What this table holds is the substitution energy, change in volume per atom and distance to the site's neighbours of 11 point defects in crystals that contain tellurium. None of it is measured: every value comes from rev-vdW-DF2 calculations run in CP2K 2026.2.

| crystal | crystal structure | defect | substitution energy (eV) | change in volume (%) | mean distance to neighbours (Å) |
|---|---|---|---|---|---|
| Pb2Bi2Te5 | P-3m1 | Al-doped, cell of 36 atoms | 0.3 | −0.618 | 2.658 |
| ScInTe3 | Cmc2_1 | As-doped, cell of 30 atoms | 1.3 | −1.594 | 2.659 |
| W2TeS3 | Pmn2_1 | Br-doped, cell of 24 atoms | 0.3 | −1.789 | 2.686 |
| HgCdTe2 | P-4m2 | Se-doped, cell of 32 atoms | −0.2 | −1.192 | 2.727 |
| Cd2TeS | P3m1 | In-doped, +3% biaxial strain in the (0001) plane, cell of 36 atoms | 0.4 | 0.096 | 2.759 |
| TiTe2 | CdI2 type | Ta-doped, cell of 27 atoms | 1.3 | 0.279 | 2.806 |
| HfTe2 | CdI2 type | Br-doped, cell of 27 atoms | −0.8 | −0.337 | 2.851 |
| Ge2Sb2Te5 | P-3m1 | Lu-doped, cell of 36 atoms | −2.8 | 0.005 | 3.040 |
| PbTe | rock salt | Au-doped, cell of 32 atoms | 1.9 | −2.357 | 3.084 |
| SnSb2Te4 | R-3m | Bi-doped, cell of 28 atoms | 0.6 | 0.465 | 3.209 |
| Sn3PbTe4 | Cmmm | Cl-doped, cell of 32 atoms | −0.5 | −0.298 | 3.252 |

Of all the crystals here, the substitution energy is highest for Au-doped PbTe (1.9 eV) and lowest for Lu-doped Ge2Sb2Te5 (−2.8 eV). As far as this table goes, the substitution energy and the change in volume per atom have no clear connection. These are neutral defects, and each energy is for atoms exchanged with the pure elements.